In this example we look at 8 films with (010) faces. For each of them the table gives the ionisation energy, electron affinity and band gap, all calculated with r2SCAN+D4 using VASP. Before these calculations, the crystal structures had already been relaxed with a different method, r2SCAN.

```
crystal	crystal structure	film	ionisation energy (eV)	electron affinity (eV)	band gap (eV)
NaHS(010)	P2_1/m	9.0 Å	5.7	1.817	3.86
Si2N2O(010)	Cmc2_1	11.1 Å	6.8	3.100	3.69
NaHO(010)	P2_1/m	6.7 Å	4.4	1.109	3.29
LaCO(010)	C2/m	7.9 Å	4.7	1.507	3.24
AlIn2SbP2(010)	Imm2	4.3 Å	4.7	3.421	1.25
AlGa2As3(010)	Imm2	12.1 Å	5.4	4.125	1.24
Ga3Sb2As(010)	Imm2	19.0 Å	4.7	4.176	0.57
Al2GaBi3(010)	Imm2	20.2 Å	4.3	4.119	0.23
```

The electron affinity and the band gap generally move in opposite directions here: where the electron affinity is larger, the band gap is usually smaller. Not every pair follows the trend, however. NaHS(010) has a larger electron affinity than NaHO(010), with 1.817 eV compared with 1.109 eV, but its band gap of 3.86 eV is larger than the 3.29 eV of NaHO(010).